Formation energy and band gap, computed for crystals that contain antimony

We calculated formation energy and band gap for 10 crystals that contain antimony with r2SCAN+D3(BJ), using the unnamed plane-wave code, and put the results in the table below. The mean atomic mass follows directly from the chemical formula, so no calculation was needed for it.

| crystal | formation energy (eV/atom) | band gap (eV) | mean atomic mass (u) |
|---|---|---|---|
| B6SbP5 (P31m) | -0.310 | 1.183 | 28.5 |
| Ga2SbBr (Cm) | -0.279 | 0.938 | 85.3 |
| BiSbSe3 (C2/m) | -0.307 | 0.714 | 113.5 |
| BiSbTe3 (Cm) | -0.200 | 0.495 | 142.7 |
| AlGa2In3Sb6 (C2) | -0.200 | 0.416 | 103.5 |
| AlGa2In3Sb6 (Cm) | -0.188 | 0.395 | 103.5 |
| Bi2Sb2Te3S3 (Pm) | -0.258 | 0.251 | 114.0 |
| InAu3Sb2 (I4/mmm) | -0.086 | 0.000 | 158.2 |
| In4BiSb3 (I4mm) | -0.025 | 0.000 | 129.2 |
| B2SbN (Amm2) | 0.581 | 0.000 | 39.3 |

B2SbN has the highest formation energy here, 0.581 eV/atom. At the other end is B6SbP5, with -0.310 eV/atom. Crystals with a higher formation energy mostly have a smaller band gap. BiSbTe3 and Bi2Sb2Te3S3 don't follow the trend. The formation energy of BiSbTe3 is -0.200 eV/atom, that of Bi2Sb2Te3S3 -0.258 eV/atom, yet BiSbTe3 has the larger band gap: 0.495 eV against 0.251 eV.